## Results for crystals that contain iron: maximum atomic spin moments

The table lists the maximum atomic spin moments of 9 crystals that contain iron, calculated with r2SCAN in VASP 6.6.1. Before these calculations, we relax all crystal structures with LDA. The mean atomic mass column derives from the formula of each crystal, not from the calculations.

\begin{tabular}{lrr}
\hline
crystal & max. spin moment of an atom (μB) & mean atomic mass (u) \\
\hline
Fe5Co3Pt2 (P4/mmm) & 3.05 & 85 \\
Fe4CoNiPd2 (R3m) & 3.14 & 69 \\
NbGa4Fe2WGe4 (I-42m) & 2.37 & 80 \\
HfTa2Fe (P4/mmm) & 1.44 & 149 \\
Cs2TlFeF6 (Fm-3m) & 4.24 & 64 \\
Fe2Ni3 (C2/m) & 2.85 & 58 \\
Fe2CoPtB2 (Fmm2) & 2.48 & 65 \\
LiFeS2 (P-3m1) & 1.07 & 32 \\
MnFe2Ni8Pd (Pmmm) & 3.56 & 62 \\
\hline
\end{tabular}

The maximum atomic spin moment does not follow the mean atomic mass in any clear way here. LiFeS2 marks the lower end of the maximum atomic spin moment values with 1.07 μB, and Cs2TlFeF6 the upper end with 4.24 μB. A close match in mean atomic mass (64 u for Cs2TlFeF6, 65 u for Fe2CoPtB2) comes with a clear difference in maximum atomic spin moment (4.24 μB for Cs2TlFeF6, 2.48 μB for Fe2CoPtB2).